Each of the 10 crystals that contain indium in this table has its band gap, mean nearest-neighbour distance and effective hole mass from an r2SCAN+D3(BJ) calculation run in GPAW.

```
crystal               band gap (eV)  mean nearest-neighbour distance (Å)  hole mass (mₑ)
GaInS2 (R3m)                  1.478                                 2.43            0.40
Ga7InSe8 (P3m1)               1.284                                 2.47            0.32
InS (P6_3/mmc)                1.260                                 2.52            0.34
Al4Ga2In2Te3Se5 (Pm)          1.254                                 2.51            0.36
AlInTe2 (P-6m2)               1.012                                 2.71            0.31
In4Se3S (P-6m2)               0.939                                 2.61            0.26
GaIn5Se6 (Cm)                 0.861                                 2.59            0.23
InSe (P-6m2)                  0.819                                 2.64            0.22
Ga3InTe4 (P3m1)               0.690                                 2.61            0.22
In4TeSe2S (P3m1)              0.648                                 2.66            0.28
```

As a rule, though not without exceptions, the band gap is smaller where the mean nearest-neighbour distance is larger. One pair that goes against it is AlInTe2 and Ga3InTe4. Although AlInTe2 has the larger mean nearest-neighbour distance, 2.71 Å compared with 2.61 Å, its band gap of 1.012 eV is larger than the 0.690 eV of Ga3InTe4. Across the table, mean nearest-neighbour distances run from 2.43 Å for GaInS2 to 2.71 Å for AlInTe2.